Computed volume per atom and density, crystals of space group Cmmm that contain selenium

The data set covers 17 crystals of space group Cmmm that contain selenium. Their volume per atom and density are computed values, from PET-OMat-S calculations run in UPET. The mean atomic mass is not a calculated result. It follows directly from the chemical formula.

| crystal | mean atomic mass (u) | volume per atom (Å³) | density (g/cm³) |
|---|---|---|---|
| MoSeO4 | 39.8 | 11.98 | 5.5 |
| Mg4TeSeS2 | 46.0 | 20.93 | 3.6 |
| Zn4SeS3 | 54.6 | 17.38 | 5.2 |
| Ge4SeS3 | 58.2 | 20.79 | 4.6 |
| Mg3PbSe2S2 | 62.8 | 21.94 | 4.8 |
| NbPSe4 | 73.3 | 23.78 | 5.1 |
| NbAsSe4 | 80.6 | 25.34 | 5.3 |
| Sn4SeS3 | 81.2 | 25.68 | 5.3 |
| MgCd3Se4 | 84.7 | 23.12 | 6.1 |
| ZrSnSe4 | 87.6 | 27.81 | 5.2 |
| TeSe3 | 91.1 | 25.21 | 6.0 |
| TaVSe4 | 91.3 | 22.75 | 6.7 |
| Sn3PbSe8 | 99.6 | 29.70 | 5.6 |
| HfSnSe4 | 102.2 | 27.53 | 6.2 |
| CdSn2Pb3Se6 | 120.4 | 28.34 | 7.1 |
| Ga2Tl2Te3Se | 126.2 | 31.41 | 6.7 |
| CdSn2Pb3Te4Se2 | 136.6 | 31.81 | 7.1 |

At 31.81 Å³, the volume per atom of CdSn2Pb3Te4Se2 is the largest in the table, whereas that of MoSeO4, at 11.98 Å³, is the smallest. Crystals with a larger volume per atom generally also have a higher mean atomic mass, although the pattern is not without exceptions.

The trend does not hold for NbAsSe4 and TaVSe4. Although NbAsSe4 has the larger volume per atom of the two (25.34 Å³ versus 22.75 Å³), its mean atomic mass of 80.6 u is lower than that of TaVSe4 (91.3 u). The mean volume per atom is 28.48 Å³ for the 6 crystals that contain tin and 22.24 Å³ for those that do not.